This table gives the formation energies of 14 crystals of space group Pm as calculated with r2SCAN in GPAW. Mean atomic masses were worked out from the formulas and do not depend on the method of calculation.

| crystal | formation energy (eV/atom) | mean atomic mass (u) |
|---|---|---|
| Si3SnPbC3 | 0.4356 | 55.77 |
| TaSiC2 | -0.0147 | 58.26 |
| Ni3IrSi4 | -0.5349 | 60.08 |
| K6Au2Si5Ge3 | -0.2406 | 61.68 |
| TaNb3C2N2 | -0.8383 | 63.96 |
| Ni3IrSi3Ge | -0.4706 | 65.65 |
| Al5InSb2As4 | -0.4421 | 66.08 |
| Nb2WCN2 | -0.7833 | 68.28 |
| ZrRu3Si2Ge2 | -0.3636 | 74.48 |
| HfNiPt2Si4 | -0.4976 | 92.46 |
| NiIr3Si3Ge | -0.5824 | 99.03 |
| Al2Ga3In5Sb10 | -0.2340 | 102.74 |
| In2Ag2Au3Si3 | 0.1619 | 112.05 |
| Ir4SiGe3 | -0.4375 | 126.86 |

Sorting by mean atomic mass does not put the formation energy values into any recognisable order. If only the 10 crystals that contain silicon are taken, the mean formation energy is -0.2544 eV/atom. For the crystals that remain it is -0.5744 eV/atom. In the formation energy column, the top value is found for Si3SnPbC3 and the bottom value for TaNb3C2N2, 0.4356 eV/atom and -0.8383 eV/atom respectively.